## Calculated maximum atomic spin moment and degree of spin polarisation near the Fermi level of crystals of two elements

Calculations with vdW-DF-cx in SIESTA 5.4.2 gave the maximum atomic spin moment and degree of spin polarisation near the Fermi level shown below for 9 crystals of two elements. The geometries used here come from an earlier relaxation with PBE. No calculation is needed for the mean atomic mass, which follows from the formula.

```
crystal	structure	max. spin moment of an atom (μB)	mean atomic mass (u)	degree of spin polarisation (%)
MnPt3	Cu3Au type	3.737	160.04	21.57
Ni3Pt2	C2/m	0.713	113.25	65.03
MnPd3	Cu3Au type	3.902	93.55	11.90
Ni2Pd	P-3m1	0.729	74.60	78.14
CoCu	WC type	1.616	61.24	68.32
CoCu	I4_1/amd	1.592	61.24	66.81
FeNi	P2/m	2.662	57.27	58.63
FeNi	WC type	2.480	57.27	52.66
CrO2	P4_2/mnm	2.053	28.00	100.00
```

- The degree of spin polarisation near the Fermi level ranges from 11.90 % for MnPd3 to 100.00 % for CrO2.
- The degree of spin polarisation near the Fermi level and the maximum atomic spin moment tend to move in opposite directions. Where the degree of spin polarisation near the Fermi level is higher, the maximum atomic spin moment is mostly smaller.
- CrO2 departs from the tendency relative to Ni3Pt2: a higher degree of spin polarisation near the Fermi level (100.00 % against 65.03 %) with a larger maximum atomic spin moment (2.053 μB against 0.713 μB).